### Calculated formation energy and density for crystals of space group P4/mmm

This table holds formation energy and density for 9 crystals of space group P4/mmm, each obtained from PBE calculations run in VASP.

```
crystal     formation energy (eV/atom)  density (g/cm³)
Cs2ZrBr2F4                      −2.502             3.94
La2AlTlO6                       −2.349             7.39
ZrTiCr2N4                       −1.044             6.14
Sr2NbBiS6                       −0.953             4.27
HfAl                            −0.350             9.05
La2MgCdAg4                      −0.283             7.34
MnFe2Ni3                        −0.022             8.42
NbAu                             0.016            13.36
TlPt5Pb                          0.019            17.38
```

- Where the density is higher, the formation energy is usually higher too.
- Compare La2AlTlO6 with Sr2NbBiS6: density 7.39 g/cm³ and 4.27 g/cm³, formation energy −2.349 eV/atom and −0.953 eV/atom. Here the higher density comes with the lower formation energy.
- Of all entries, TlPt5Pb reaches the highest density (17.38 g/cm³), while Cs2ZrBr2F4 has the lowest (3.94 g/cm³).
- The density barely differs between La2AlTlO6 (7.39 g/cm³) and La2MgCdAg4 (7.34 g/cm³). The formation energy does: −2.349 eV/atom against −0.283 eV/atom.